Calculated formation energy and Young's modulus are given for 13 crystals that contain antimony, using PET-MAD-S 1.6 as implemented in UPET.

<table>
<tr><th>crystal</th><th>structure</th><th>formation energy (eV/atom)</th><th>Young's modulus (GPa)</th></tr>
<tr><td>Al4In4SbAs3P4</td><td>R3m</td><td>-0.457</td><td>82.2</td></tr>
<tr><td>AlGaIn4Sb2As4</td><td>P3m1</td><td>-0.347</td><td>66.2</td></tr>
<tr><td>Ga5SbAs4</td><td>Cm</td><td>-0.390</td><td>95.0</td></tr>
<tr><td>Al6InSb5As2</td><td>Imm2</td><td>-0.319</td><td>73.2</td></tr>
<tr><td>Na2Be2SbAs</td><td>P-6m2</td><td>-0.379</td><td>69.7</td></tr>
<tr><td>GaPd2Sb</td><td>Pmn2_1</td><td>-0.515</td><td>100.5</td></tr>
<tr><td>Al6Sb3As2P</td><td>Pm</td><td>-0.405</td><td>83.9</td></tr>
<tr><td>Al4GaSb5</td><td>I-4</td><td>-0.255</td><td>67.4</td></tr>
<tr><td>AlIn3SbAsP2</td><td>Ima2</td><td>-0.359</td><td>71.2</td></tr>
<tr><td>GaIn5Sb3AsP2</td><td>Pm</td><td>-0.252</td><td>64.2</td></tr>
<tr><td>Al2InBSb4</td><td>R3m</td><td>0.055</td><td>69.6</td></tr>
<tr><td>Al3GaSb2As2</td><td>P3m1</td><td>-0.361</td><td>82.7</td></tr>
<tr><td>Ga2In4Sb3P3</td><td>P3m1</td><td>-0.207</td><td>65.0</td></tr>
</table>

Crystals with a higher formation energy tend to have a lower Young's modulus. An exception is Ga5SbAs4, whose formation energy of -0.390 eV/atom exceeds that of Al4In4SbAs3P4 (-0.457 eV/atom), yet whose Young's modulus (95.0 GPa) is higher than that of Al4In4SbAs3P4 (82.2 GPa). An additional deviation involves Al6InSb5As2 and Na2Be2SbAs. Despite a higher formation energy of -0.319 eV/atom against -0.379 eV/atom for Na2Be2SbAs, Al6InSb5As2 has a Young's modulus of 73.2 GPa, which is higher than the value of 69.7 GPa for Na2Be2SbAs. Across the set, Young's modulus spans 64.2 GPa (GaIn5Sb3AsP2) to 100.5 GPa (GaPd2Sb).